The following data cover 10 crystals of space group P4/mmm. Their volume per atom and bulk modulus were calculated with PBE, using CP2K 2026.2. Unlike the other values, the mean atomic mass is fixed by the formula and was not calculated.

| crystal | mean atomic mass (u) | volume per atom (Å³) | bulk modulus (GPa) |
|---|---|---|---|
| CsPbICl2 | 107.6 | 43.2 | 19 |
| GeAs | 73.8 | 20.4 | 72 |
| ZrZn2In | 84.2 | 18.6 | 90 |
| Al7Sn | 38.4 | 18.1 | 63 |
| NbP4 | 43.4 | 16.8 | 122 |
| PdW | 145.1 | 15.4 | 256 |
| ZrHfPb2O6 | 78.0 | 14.5 | 160 |
| TiIrSi2 | 74.1 | 13.9 | 188 |
| GaInN2 | 53.1 | 11.8 | 169 |
| ScAlN2 | 25.0 | 10.2 | 213 |

Of the crystals listed, CsPbICl2 has the largest volume per atom (43.2 Å³) and ScAlN2 the smallest volume per atom (10.2 Å³). Crystals with a larger volume per atom tend to have a lower bulk modulus. One departure from the tendency involves PdW and GaInN2. Although PdW has the larger volume per atom of the two, at 15.4 Å³ against 11.8 Å³, its bulk modulus of 256 GPa is higher than the 169 GPa of GaInN2.